# Minimum direct gap, mean nearest-neighbour distance, effective hole mass and effective electron mass of crystals that contain lithium

Values of minimum direct gap, mean nearest-neighbour distance, effective hole mass and effective electron mass were computed with PBEsol in VASP 6.6.1 for 9 crystals that contain lithium. They are listed below.

```
crystal	structure	minimum direct gap (eV)	mean nearest-neighbour distance (Å)	hole mass (mₑ)	electron mass (mₑ)
Li2PdH4	I4/mmm	2.0	1.796	1.1	0.331
KLiS2	P3m1	1.4	2.550	1.1	0.624
LiZr2BiS6	Pmm2	1.4	2.442	1.1	0.557
Li4YNbO6	C2	3.5	2.041	1.8	0.959
Li4ZnP2	R-3m	1.8	2.384	0.6	0.560
LiInH2F2	R3m	2.7	1.915	0.8	0.504
LiZr2BiO6	R3	3.1	2.088	2.9	0.714
LiGeNO	Pca2_1	3.4	1.812	0.8	0.393
CsLiTa2O6	R3m	2.7	2.026	1.6	0.695
```

With 0.959 mₑ, Li4YNbO6 has the largest effective electron mass in the table, while Li2PdH4 has the smallest, 0.331 mₑ. For most crystals in the table, a larger effective hole mass corresponds to a larger effective electron mass. The trend is broken by Li2PdH4 and Li4ZnP2. With 1.1 mₑ, Li2PdH4 has a larger effective hole mass than Li4ZnP2 with 0.6 mₑ, but the effective electron mass of Li2PdH4 (0.331 mₑ) is smaller than that of Li4ZnP2 (0.560 mₑ).